Here we look at 10 point defects in crystals that contain nickel. For each one, the density of states near the Fermi level and maximum atomic spin moment were calculated with PBEsol, using VASP.

| crystal | crystal structure | defect | DOS within 0.4 eV of the Fermi level (states/eV per atom) | max. spin moment of an atom (μB) |
|---|---|---|---|---|
| FeCo4Ni4 | I4/mmm | Pd-doped, cell of 27 atoms | 1.1 | 2.61 |
| Fe4Ni7Pt5 | Cmm2 | 20% Ir | 1.0 | 3.01 |
| FeNiPt2 | P4/mmm | Pt vacancy, cell of 31 atoms | 0.9 | 3.15 |
| MnFe3Ni12 | P4/mmm | far pair of Co dopants, cell of 16 atoms | 0.9 | 2.94 |
| V2CoNiSi2 | P-4m2 | Co vacancy, cell of 23 atoms | 0.9 | 0.00 |
| FeCoNiPt | Pmmm | Ag-doped, cell of 32 atoms | 0.8 | 2.90 |
| NiAg2O2 | R-3m | 7.14% N | 0.5 | 0.32 |
| NiCu9 | P-6m2 | 3.7% Ag | 0.5 | 0.00 |
| CoNiSi2 | Pmm2 | Ni vacancy, cell of 31 atoms | 0.4 | 0.22 |
| NiCu3 | Cu3Au type | 16.7% Mn | 0.4 | 3.48 |

Sorting the table by maximum atomic spin moment does not put the density of states near the Fermi level into any recognisable order.